### Minimum direct gaps for a set of crystals of two elements

The table lists the minimum direct gaps of 16 crystals of two elements, calculated with PBE+D3 in CP2K. The crystal structures were relaxed beforehand with PBEsol. The mean atomic mass in the table is fixed by the formula of each crystal, so no calculation is needed for it.

```json
[
  {"crystal": "LuF3", "structure": "P-3c1", "minimum direct gap (eV)": 8.2, "mean atomic mass (u)": 58},
  {"crystal": "SiO2", "structure": "I4/mmm", "minimum direct gap (eV)": 6.2, "mean atomic mass (u)": 20},
  {"crystal": "Al2O3", "structure": "R-3c", "minimum direct gap (eV)": 6.0, "mean atomic mass (u)": 20},
  {"crystal": "SiO2", "structure": "rutile", "minimum direct gap (eV)": 5.5, "mean atomic mass (u)": 20},
  {"crystal": "KCl", "structure": "rock salt", "minimum direct gap (eV)": 5.3, "mean atomic mass (u)": 37},
  {"crystal": "Si3N4", "structure": "P6_3/m", "minimum direct gap (eV)": 4.5, "mean atomic mass (u)": 20},
  {"crystal": "SiC", "structure": "P6_3mc", "minimum direct gap (eV)": 3.5, "mean atomic mass (u)": 20},
  {"crystal": "SiC", "structure": "P3m1", "minimum direct gap (eV)": 3.0, "mean atomic mass (u)": 20},
  {"crystal": "Ga2O3", "structure": "R-3c", "minimum direct gap (eV)": 2.9, "mean atomic mass (u)": 37},
  {"crystal": "GaN", "structure": "wurtzite", "minimum direct gap (eV)": 1.9, "mean atomic mass (u)": 42},
  {"crystal": "Cu2S", "structure": "Pn-3m", "minimum direct gap (eV)": 1.3, "mean atomic mass (u)": 53},
  {"crystal": "Cu2O", "structure": "R-3m", "minimum direct gap (eV)": 1.1, "mean atomic mass (u)": 48},
  {"crystal": "Ga2S3", "structure": "R-3c", "minimum direct gap (eV)": 0.8, "mean atomic mass (u)": 47},
  {"crystal": "SnSe2", "structure": "Fd-3m", "minimum direct gap (eV)": 0.4, "mean atomic mass (u)": 92},
  {"crystal": "GaAs", "structure": "wurtzite", "minimum direct gap (eV)": 0.4, "mean atomic mass (u)": 72},
  {"crystal": "Te2Se7", "structure": "P1", "minimum direct gap (eV)": 0.2, "mean atomic mass (u)": 90}
]
```

No crystal in the table has a minimum direct gap above that of LuF3, which is 8.2 eV, and none has one below that of Te2Se7, which is 0.2 eV. The mean atomic mass mostly runs against the minimum direct gap: crystals with a larger minimum direct gap generally show a lower mean atomic mass. The trend does not hold for LuF3 and SiC (P3m1). Although LuF3 has the larger minimum direct gap, 8.2 eV compared with 3.0 eV, its mean atomic mass of 58 u is higher than that of SiC (P3m1), 20 u. If we take only the 4 crystals that contain gallium, the mean minimum direct gap is 1.5 eV. The crystals outside this group give a mean of 3.8 eV.